Calculated mean nearest-neighbour distance and shear modulus for crystals that contain tin

The table lists 9 crystals that contain tin with their mean nearest-neighbour distance and shear modulus. All values were calculated with PBEsol in the unnamed plane-wave code.

| crystal | structure | mean nearest-neighbour distance (Å) | shear modulus (GPa) |
|---|---|---|---|
| CdCu2SnSe3S | Cm | 2.372 | 22.4 |
| CuAu2Sn3 | P-3m1 | 2.702 | 29.9 |
| Sn3TeSe2 | C2/c | 2.978 | 30.0 |
| CuAuSn2 | P-6m2 | 2.636 | 30.3 |
| Sn3P2N2 | P2_1/m | 2.184 | 33.3 |
| Ni2SnBi | P-3m1 | 2.569 | 49.0 |
| Si6SnC | Pm | 2.159 | 61.7 |
| MgSnO3 | R-3 | 2.044 | 77.9 |
| BaSnO3 | cubic perovskite | 2.232 | 96.7 |

- Crystals with a larger mean nearest-neighbour distance tend to have a lower shear modulus. The rule is not strict.
- Not every pair follows this. Sn3TeSe2 has a mean nearest-neighbour distance of 2.978 Å, and CdCu2SnSe3S one of 2.372 Å. The shear modulus of Sn3TeSe2 is higher, however, at 30.0 GPa compared with 22.4 GPa.
- The same holds for BaSnO3 and Si6SnC. The mean nearest-neighbour distance of BaSnO3 is 2.232 Å, and that of Si6SnC is 2.159 Å. Thus BaSnO3 has the larger mean nearest-neighbour distance. Its shear modulus of 96.7 GPa is nevertheless higher than the 61.7 GPa of Si6SnC.
- Of all entries, Sn3TeSe2 has the largest mean nearest-neighbour distance (2.978 Å). At the other end stands MgSnO3, with 2.044 Å.